Calculations with r2SCAN+D3(BJ) in the unnamed plane-wave code were performed for 14 point defects in crystals that contain bismuth, and the resulting distance to the site's neighbours, maximum gap near the Fermi level and change in volume per atom are collected in the table below.

| crystal | crystal structure | defect | mean distance to neighbours (Å) | max. gap near the Fermi level (eV) | change in volume (%) |
|---|---|---|---|---|---|
| Hg3Bi2S2Cl8 | C2/m | 16.7% Pb | 2.827 | 2.91 | 0.0 |
| AgBiP2Se6 | R-3 | Te-doped, cell of 40 atoms | 2.440 | 1.48 | 1.0 |
| Al4Bi2O9 | Pbam | P-doped, cell of 30 atoms | 2.429 | 1.10 | 4.3 |
| BiTeF | P6_3mc | Sb-doped, cell of 24 atoms | 2.965 | 0.90 | -2.3 |
| SrBi2O6 | P-31m | Se-doped, cell of 27 atoms | 2.626 | 0.78 | 4.3 |
| Ag2BiO3 | Pc | Hg-doped, cell of 24 atoms | 2.031 | 0.66 | 2.5 |
| BiI | C2/m | Se-doped, cell of 24 atoms | 2.736 | 0.62 | -2.4 |
| Bi2Sb2Te5S | Cm | Pb-doped, cell of 30 atoms | 3.187 | 0.47 | 0.3 |
| Bi3SbTe3Se3 | Cm | Pb-doped, cell of 30 atoms | 3.131 | 0.44 | -0.8 |
| Bi2Sb4Te9 | Cm | As-doped, cell of 30 atoms | 3.011 | 0.42 | -2.1 |
| BiSbTeSe2 | R3m | As-doped, cell of 35 atoms | 2.718 | 0.42 | -1.6 |
| BiSb3Te6 | P1 | I-doped, cell of 30 atoms | 3.337 | 0.31 | 0.9 |
| Bi3Te2S | P-3m1 | I-doped, cell of 36 atoms | 3.242 | 0.26 | 2.9 |
| Bi2SeO2 | I4/mmm | Sb-doped, cell of 25 atoms | 3.566 | 0.24 | 2.3 |

In this set, the distance to the site's neighbours is largest for Sb-doped Bi2SeO2 and smallest for Hg-doped Ag2BiO3, with values of 3.566 Å and 2.031 Å. For most entries, a larger distance to the site's neighbours is accompanied by a smaller maximum gap near the Fermi level.

An exception is found in Hg3Bi2S2Cl8 with 16.7% Pb and Hg-doped Ag2BiO3: Hg3Bi2S2Cl8 with 16.7% Pb has the larger distance to the site's neighbours of the two (2.827 Å against 2.031 Å), yet its maximum gap near the Fermi level is larger than that of Hg-doped Ag2BiO3 (2.91 eV against 0.66 eV). The mean distance to the site's neighbours is 3.084 Å among the 7 crystals that contain tellurium and 2.665 Å among those that do not.